Calculated densities of states near the Fermi level of crystals of four elements

For 18 crystals of four elements, the densities of states near the Fermi level were calculated with PW91 in SIESTA 5.4.2, and the results are collected in the following table. Prior to these calculations, the structures had been relaxed with LDA. The mean atomic mass is included for comparison. It is obtained from the formula rather than from the calculations.

| crystal | structure | DOS within 0.2 eV of the Fermi level (states/eV per atom) | mean atomic mass (u) |
|---|---|---|---|
| ZnCdPF | P-6m2 | 0.076 | 56.94 |
| BaCaRu2O6 | Imm2 | 0.496 | 47.55 |
| GaGeSbSe4 | I-4m2 | 0.290 | 82.86 |
| Ba2SbPS6 | Fm-3m | 0.452 | 61.98 |
| Zr2Ni2SiGe3 | Pm | 0.309 | 68.23 |
| CdPbPF | P-6m2 | 0.263 | 92.40 |
| CdHgPF | P-6m2 | 0.131 | 90.74 |
| Ti2Nb2CN3 | I4/mmm | 0.407 | 41.95 |
| Ni3PdSiGe3 | Pm | 0.308 | 66.06 |
| BaRu2PbO6 | Imm2 | 0.462 | 64.27 |
| Ti3V2C2N3 | R3m | 0.439 | 31.15 |
| TaNbVN3 | P3m1 | 0.114 | 61.14 |
| Ba2ScSbS6 | Fm-3m | 0.236 | 63.37 |
| VTl2CS | P-6m2 | 0.538 | 100.75 |
| Li2FeNiO4 | I-4m2 | 0.561 | 24.05 |
| CdCuPF | P-6m2 | 0.240 | 56.48 |
| BaSrRu2O6 | Imm2 | 0.440 | 52.31 |
| Ba2SbAsS6 | Fm-3m | 0.448 | 66.37 |

Of all entries, the density of states near the Fermi level of Li2FeNiO4 is the highest, with 0.561 states/eV per atom. The density of states near the Fermi level of ZnCdPF is the lowest, with 0.076 states/eV per atom. When the entries are compared, no systematic connection is found between the mean atomic mass and the density of states near the Fermi level.